Films with (11-20) faces: mean nearest-neighbour distance, ionisation energy and minimum direct gap

This page collects mean nearest-neighbour distance, ionisation energy and minimum direct gap for 8 films with (11-20) faces. All values come from PBEsol calculations in VASP 6.6.1.

```
crystal           crystal structure   film  mean nearest-neighbour distance (Å)  ionisation energy (eV)  minimum direct gap (eV)
GaAlN2(11-20)                   R3m  4.7 Å                                 1.84                     5.4                     1.43
KNaF2(11-20)                   R-3m  8.7 Å                                 2.34                     5.8                     4.83
Al3In2As5(11-20)                R3m  4.1 Å                                 2.45                     5.5                     1.85
GaInAs2(11-20)                  R3m  6.2 Å                                 2.49                     5.0                     0.64
MgCdSe2(11-20)                 P3m1  4.3 Å                                 2.53                     6.1                     2.54
NaYS2(11-20)                   R-3m  3.9 Å                                 2.60                     5.6                     3.10
HgCdTe2(11-20)                 P3m1  6.9 Å                                 2.77                     5.3                     1.43
Pb5Te2S3(11-20)                R-3m  8.6 Å                                 2.80                     4.6                     1.14
```

- The minimum direct gap ranges from 0.64 eV for GaInAs2(11-20) to 4.83 eV for KNaF2(11-20).
- As a rule, where the ionisation energy is higher, the minimum direct gap is larger too.
- One departure is seen for GaInAs2(11-20), whose ionisation energy of 5.0 eV is higher than the 4.6 eV of Pb5Te2S3(11-20), while its minimum direct gap of 0.64 eV is smaller than the 1.14 eV of Pb5Te2S3(11-20).